### Volume per atom, density and lattice parameter c for crystals of space group P-62m

Below are volume per atom, density and lattice parameter c of 8 crystals of space group P-62m, all computed with EAM in LAMMPS.

| crystal | volume per atom (Å³) | density (g/cm³) | c (Å) |
|---|---|---|---|
| Pt5Mo | 15.358 | 19.31 | 4.6762 |
| AlAg5 | 17.092 | 9.17 | 4.7909 |
| FeCo5 | 11.165 | 8.69 | 4.0807 |
| Ti5Ta | 17.774 | 6.54 | 4.7673 |
| ZrTi5 | 18.590 | 4.92 | 4.8241 |
| Ti5Al | 17.345 | 4.25 | 4.7149 |
| Mg5Pb | 23.650 | 3.85 | 5.2377 |
| TiAl5 | 16.887 | 3.00 | 4.7964 |

Crystals with a larger lattice parameter c mostly have a larger volume per atom as well. TiAl5 and Ti5Ta break the pattern. The lattice parameter c of TiAl5 is larger (4.7964 Å against 4.7673 Å), but its volume per atom is smaller (16.887 Å³ against 17.774 Å³). The volume per atom is largest for Mg5Pb, at 23.650 Å³, and smallest for FeCo5, at 11.165 Å³.